Calculated electron affinity and minimum direct gap for films that contain gallium

The table gives calculated values of the electron affinity and minimum direct gap for 14 films that contain gallium. The calculations were done in VASP with HSE06. Before these calculations, the crystal structures were relaxed with r2SCAN, which is another method.

```
crystal,crystal structure,film,electron affinity (eV),minimum direct gap (eV)
Al3GaO6(11-20),R-3,4.9 Å,3.377,5.21
ScAl2GaO6(10-10),P-3m1,5.4 Å,3.570,3.87
GaInS3(110),C2/m,11.0 Å,5.081,1.09
Ga4BSb2As3(11-20),R3m,4.0 Å,3.558,2.15
Ga2InSb3(100),I-4m2,8.9 Å,3.736,1.15
Ga3In2As5(010),Cm,6.2 Å,4.393,1.35
GaHgSbTe(11-20),R3m,4.4 Å,3.629,2.18
Sc5GaN6(010),C2/m,9.4 Å,1.982,2.15
GaIn4Sb3As2(010),Cm,8.9 Å,3.619,1.45
GaP(0001),R-3m,6.4 Å,2.598,2.84
GaIn4As5(11-20),R3m,6.4 Å,4.312,1.34
GaSb(10-10),wurtzite,14.9 Å,3.771,1.20
GaInAs2(11-20),P3m1,6.2 Å,4.135,1.94
Al4GaSb5(100),Imm2,4.4 Å,3.519,2.08
```

- Looking at the minimum direct gap, the two ends of the range are Al3GaO6(11-20) with 5.21 eV and GaInS3(110) with 1.09 eV.
- On the whole, the electron affinity tends to be smaller where the minimum direct gap is larger.
- An exception is ScAl2GaO6(10-10): its minimum direct gap is larger than that of Sc5GaN6(010) (3.87 eV against 2.15 eV), yet its electron affinity is larger (3.570 eV against 1.982 eV).
- GaHgSbTe(11-20) and Sc5GaN6(010) have nearly the same minimum direct gap (2.18 eV and 2.15 eV), but their electron affinity is clearly different, 3.629 eV for GaHgSbTe(11-20) and 1.982 eV for Sc5GaN6(010).
- For the crystals that contain aluminium, 3 in total, the mean minimum direct gap is 3.72 eV. For the rest it is 1.71 eV.